Listed below are the mean nearest-neighbour distance and static permittivity of 6 crystals that contain fluorine. The values were calculated with the unnamed plane-wave code at the PBE level.

```
crystal     structure  mean nearest-neighbour distance (Å)  static relative permittivity
Cs2SnF6         P-3m1                                 2.28                           8.7
BaF2         fluorite                                 2.70                           9.1
LiF         rock salt                                 2.03                          11.1
RbBe2BO3F2        R32                                 1.62                           5.3
Ba2IBrF2         P4mm                                 2.96                          10.2
CsBe2BO3F2        R32                                 1.64                           5.4
```

A broad positive correlation between mean nearest-neighbour distance and static permittivity is observed, with a larger mean nearest-neighbour distance mostly going together with a higher static permittivity. An exception is provided by BaF2 and LiF: BaF2 has the larger mean nearest-neighbour distance (2.70 Å against 2.03 Å), yet its static permittivity is lower (9.1 against 11.1). The highest static permittivity is found for LiF (11.1), the lowest for RbBe2BO3F2 (5.3).